## Crystals of 5 elements: computed Debye temperature and Young's modulus

PBE calculations with CP2K 2026.2 were performed for 8 crystals of 5 elements, and the resulting Debye temperature and Young's modulus are given in the table.

```
crystal	structure	elastic Debye temperature (K)	Young's modulus (GPa)
BaSrTiSnO6	Pmm2	503	192.4
BaSrHfTiO6	F-43m	542	254.2
ZrHfTiSiO8	I-4m2	524	189.6
NaLiTaNbO6	R3	443	131.2
HfSiGeSnO8	Cmm2	612	285.9
HfSiGeSnO8	Pmmm	586	260.9
CsKGaAgF6	F-43m	174	22.2
BaSrZrTiO6	F-43m	568	235.2
```

A higher Young's modulus is generally accompanied by a higher Debye temperature, although the trend is not strict. One counterexample is found in BaSrTiSnO6, whose Young's modulus is higher than that of ZrHfTiSiO8 (192.4 GPa against 189.6 GPa) while its Debye temperature is lower (503 K against 524 K). When the crystals are divided according to whether they contain hafnium, mean Young's moduli of 247.6 GPa (for the 4 that do) and 145.2 GPa (for the others) are obtained.